**Basal-plane thermal expansion coefficient at 300 K, Poisson's ratio and lattice parameter c computed for crystals of space group P4/nmm**

The table below gives the basal-plane thermal expansion coefficient at 300 K, Poisson's ratio and lattice parameter c of 15 crystals of space group P4/nmm. All values come from PBEsol calculations carried out in VASP.

```
crystal	basal-plane thermal expansion coefficient at 300 K (×10⁻⁶/K)	Poisson's ratio	c (Å)
LiBeP	16	0.2152	5.958
TaSiAs	7	0.2383	7.853
Mg2Ge	27	0.2585	6.955
HfGeS	10	0.2307	7.874
BaHI	15	0.2551	7.538
HfSiO	14	0.2427	7.163
KCdP	21	0.2535	7.702
LiBeSb	16	0.2708	6.500
PbClF	30	0.3368	7.185
KCdSb	23	0.2749	8.159
TiSiSe	7	0.2043	7.842
BaClF	26	0.3122	7.158
ZrSiS	7	0.2228	8.038
KLiSe	29	0.2433	7.186
KLiTe	30	0.2506	7.650
```

If we separate the 4 crystals that contain silicon from the rest, their mean basal-plane thermal expansion coefficient at 300 K is 9 ×10⁻⁶/K, against 22 ×10⁻⁶/K for the remainder. The basal-plane thermal expansion coefficient at 300 K and the Poisson's ratio largely move together: where the basal-plane thermal expansion coefficient at 300 K is larger, the Poisson's ratio is usually higher too. KLiSe and LiBeSb depart from the trend. With a basal-plane thermal expansion coefficient at 300 K of 29 ×10⁻⁶/K, KLiSe exceeds LiBeSb (16 ×10⁻⁶/K), yet the Poisson's ratio of KLiSe, 0.2433, is lower than that of LiBeSb, 0.2708. KLiTe and KCdSb form a further exception. KLiTe has the larger basal-plane thermal expansion coefficient at 300 K (30 ×10⁻⁶/K against 23 ×10⁻⁶/K), but its Poisson's ratio of 0.2506 is lower than the 0.2749 of KCdSb.